# Crystals that contain cadmium compared by net spin moment per atom and band gap on the k-point mesh

For 8 crystals that contain cadmium, the net spin moment per atom and band gap on the k-point mesh were calculated with PBE+U, using VASP, and the results are collected in the following table. Zero stands for any gap under 0.1 eV.

```json
[
  {"crystal": "Gd2CdAu2 (P4/mbm)", "net moment per atom (μB)": 3.05, "gap on the k-point mesh (eV)": 0.00},
  {"crystal": "Mn4CdCo3O12 (Im-3)", "net moment per atom (μB)": 1.05, "gap on the k-point mesh (eV)": 0.00},
  {"crystal": "Cd3Ni9O16 (C2)", "net moment per atom (μB)": 0.36, "gap on the k-point mesh (eV)": 0.00},
  {"crystal": "VCdGeO5 (C2/c)", "net moment per atom (μB)": 0.12, "gap on the k-point mesh (eV)": 1.33},
  {"crystal": "MnCdFeO4 (Pnma)", "net moment per atom (μB)": 0.00, "gap on the k-point mesh (eV)": 0.73},
  {"crystal": "CaCr4CdO8 (Pmmn)", "net moment per atom (μB)": 0.00, "gap on the k-point mesh (eV)": 2.82},
  {"crystal": "NaCdNi2F7 (Imma)", "net moment per atom (μB)": 0.00, "gap on the k-point mesh (eV)": 3.47},
  {"crystal": "LiCdNiF6 (P-31c)", "net moment per atom (μB)": 0.00, "gap on the k-point mesh (eV)": 2.32}
]
```

A larger band gap on the k-point mesh is, for the most part, accompanied by a smaller net spin moment per atom. VCdGeO5 departs from this trend. Its band gap on the k-point mesh is larger than that of MnCdFeO4 (1.33 eV against 0.73 eV), yet its net spin moment per atom is larger (0.12 μB against 0.00 μB).